## Results for crystals that contain nitrogen: formation energy, density and volume per atom

Below you find the formation energy, density and volume per atom for 10 crystals that contain nitrogen. The numbers are calculated values. We used PET-OMat-S+D3(BJ) in UPET. The mean atomic mass is not a calculated result. It follows from the formula.

```
crystal	formation energy (eV/atom)	mean atomic mass (u)	density (g/cm³)	volume per atom (Å³)
Si3N4 (Fd-3m)	-1.19	20.04	4.03	8.266
GeSn2C3N8 (Pm)	0.58	32.72	5.45	9.979
YAl2InN4 (Pmm2)	-0.97	39.21	5.95	10.946
Sc3Ga2InN6 (C2)	-1.05	39.43	5.96	10.991
SiGe5N8 (I-4)	-0.34	35.95	5.38	11.106
ScAl3N4 (P3m1)	-1.54	22.74	3.33	11.332
Al3InN4 (P3m1)	-1.09	31.47	4.49	11.640
Y2ScAlN4 (P2/m)	-1.67	38.22	5.24	12.117
YSc2InN4 (I-4m2)	-1.46	43.71	5.83	12.442
GaIn3N4 (P-43m)	-0.16	58.78	6.69	14.595
```

Crystals with a higher mean atomic mass tend to have a higher density as well. Take Y2ScAlN4 and GeSn2C3N8. The mean atomic mass of Y2ScAlN4 is higher, 38.22 u against 32.72 u. But its density is lower, 5.24 g/cm³ against 5.45 g/cm³. The atoms of Y2ScAlN4 are heavier, but Y2ScAlN4 is the less dense of the two. They take up more room: 12.117 Å³ per atom, against 9.979 Å³ for GeSn2C3N8. Density is mean atomic mass over volume per atom, so the extra room outweighs the extra mass. The mean density is 5.78 g/cm³ for the 5 crystals that contain indium. It is 4.69 g/cm³ for all the others. The highest density belongs to GaIn3N4 (6.69 g/cm³). The lowest density belongs to ScAl3N4 (3.33 g/cm³).

Calculations like these do not tell us whether all of these crystals can be made. Some exist only on paper.